### Defect formation energy and density of states near the Fermi level for point defects in crystals that contain cobalt

For 10 point defects in crystals that contain cobalt, VASP calculations at the r2SCAN level give the defect formation energy and density of states near the Fermi level shown below.

\begin{tabular}{lrrrr}
\hline
crystal & crystal structure & defect & defect formation energy (eV) & DOS within 0.4 eV of the Fermi level (states/eV per atom) \\
\hline
CoNi3Si8 & Pmmm & Co-on-Ni antisite (site 2 of 2), cell of 24 atoms & -0.44 & 0.151 \\
Co2NiSi6 & I4/mmm & Co vacancy, cell of 35 atoms & 2.64 & 0.201 \\
CoPdO2 & R-3m & C interstitial, cell of 29 atoms & 3.82 & 0.203 \\
Co3Ni2Si10 & R-3m & Si vacancy (site 3 of 5), cell of 44 atoms & 1.61 & 0.273 \\
Fe3Co2 & I4/mmm & Fe-on-Co antisite, cell of 25 atoms & -0.22 & 0.362 \\
FeCo & P2\_1/m & Fe-on-Co antisite, cell of 32 atoms & -0.32 & 0.532 \\
Al4CoIr2 & R-3m & Ir-on-Al antisite (13-fold site), cell of 28 atoms & 2.49 & 0.545 \\
Co5NiS8 & F-43m & Ni-on-S antisite (next to 3 Co and 1 Ni), cell of 28 atoms & 3.42 & 0.729 \\
Co & fcc & Co interstitial, cell of 28 atoms & 5.32 & 0.803 \\
TaNbCo6 & P-6m2 & O interstitial, cell of 25 atoms & -1.10 & 0.885 \\
\hline
\end{tabular}

The density of states near the Fermi level does not follow the defect formation energy in any clear way. Defect formation energy ranges from −1.10 eV for the O interstitial in TaNbCo6 to 5.32 eV for the Co interstitial in Co. The energies given are for neutral defects and for atoms exchanged with the pure elements.